The data set covers 16 silicon vacancies in crystals that contain carbon. Their outward shift of the neighbours, maximum shift of a host atom and density of states near the Fermi level are computed values, from PBEsol calculations run in VASP.

| crystal | crystal structure | defect | mean outward shift of neighbours (Å) | max. shift of a host atom (Å) | DOS within 0.4 eV of the Fermi level (states/eV per atom) |
|---|---|---|---|---|---|
| SiPb3C2 | – | Si vacancy, sheet, cell of 23 atoms | 0.115 | 2.053 | 0.36 |
| Ti3SiC2 | P6_3/mmc | Si vacancy, cell of 47 atoms | -0.003 | 0.149 | 0.35 |
| Hf5Si2C3 | R-3m | Si vacancy, cell of 29 atoms | -0.021 | 0.068 | 0.32 |
| NbSiC2 | R3m | Si vacancy, cell of 27 atoms | 0.352 | 0.401 | 0.30 |
| Ta2Si3C5 | R3m | Si vacancy (site 1 of 3), cell of 39 atoms | 0.175 | 0.193 | 0.30 |
| Si3Sn2C | P3m1 | Si vacancy (next to 4 Si), cell of 23 atoms | -0.581 | 2.000 | 0.27 |
| Si4SnC | P3m1 | Si vacancy (next to 3 C and 1 Si), −1.6% biaxial strain in the (0001) plane, cell of 23 atoms | -0.419 | 1.891 | 0.25 |
| WSi4C5 | R3m | Si vacancy (site 2 of 4), cell of 39 atoms | 0.205 | 0.242 | 0.25 |
| Si8GeC3 | P3m1 | Si vacancy (site 3 of 8), cell of 35 atoms | 0.047 | 0.477 | 0.19 |
| Si5C | Imm2 | Si vacancy (next to 1 C), cell of 29 atoms | 0.286 | 0.508 | 0.18 |
| Si11C | Cm | Si vacancy (site 2 of 11), cell of 35 atoms | -0.387 | 0.708 | 0.16 |
| Si5Ge2SnC4 | Cm | Si vacancy (site 2 of 5), cell of 23 atoms | -0.460 | 1.877 | 0.16 |
| Si3Ge2Sn2C3 | R3m | Si vacancy (site 3 of 3), cell of 29 atoms | -0.427 | 0.439 | 0.15 |
| Si4GeC3 | Pm | Si vacancy (site 4 of 8), cell of 31 atoms | 0.093 | 0.432 | 0.14 |
| SiC | Imm2 | Si vacancy (site 3 of 3), cell of 29 atoms | 0.271 | 0.284 | 0.13 |
| Si5GeC4 | Cm | Si vacancy (site 4 of 5), cell of 29 atoms | 0.329 | 0.882 | 0.07 |

The values of density of states near the Fermi level span from 0.07 states/eV per atom (the Si vacancy in Si5GeC4) up to 0.36 states/eV per atom (the Si vacancy in SiPb3C2). Across these entries, maximum shift of a host atom does not follow density of states near the Fermi level in any obvious way.